The 12 crystals of space group Cm in this table are compared by band gaps. The calculations used HSE06@PBE and were run in GPAW. The structures were not relaxed with the method used here but were obtained earlier with PBE. Unlike the calculated properties, the mean atomic mass requires nothing beyond the formula.

```
crystal       mean atomic mass (u)  band gap (eV)
Mg3CdO4                       31.2          3.228
Ga5InN6                       45.6          2.213
Y4S5O                         53.2          2.958
Ba3SrCl4O2                    67.3          5.000
Al2Ga5InAs8                   69.8          0.848
Mg3Hg3SeS5                    76.2          1.566
Mg2Cd3TeSe4                   82.9          1.788
ZnCdPb4O6                     91.9          2.624
Mg2ZnCdTe4                    92.1          2.080
Na3Tl2Ag3Se4                  93.1          1.655
SbAs3Te5Se                   106.3          0.570
BiSb3Te4Se2                  124.3          0.860
```

- No crystal in the table exceeds the band gap of Ba3SrCl4O2, which is 5.000 eV, and none falls below that of SbAs3Te5Se, which is 0.570 eV.
- Sorted by band gap, the crystals fall roughly into the reverse order by mean atomic mass. A larger band gap usually comes with a lower mean atomic mass.
- Compare Mg2ZnCdTe4 (band gap 2.080 eV, mean atomic mass 92.1 u) with Al2Ga5InAs8 (band gap 0.848 eV, mean atomic mass 69.8 u). The band gap is larger for Mg2ZnCdTe4, but the mean atomic mass is higher, contrary to the tendency.
- The band gap hardly differs between Al2Ga5InAs8 and BiSb3Te4Se2, 0.848 eV against 0.860 eV, whereas the mean atomic mass differs clearly, 69.8 u against 124.3 u.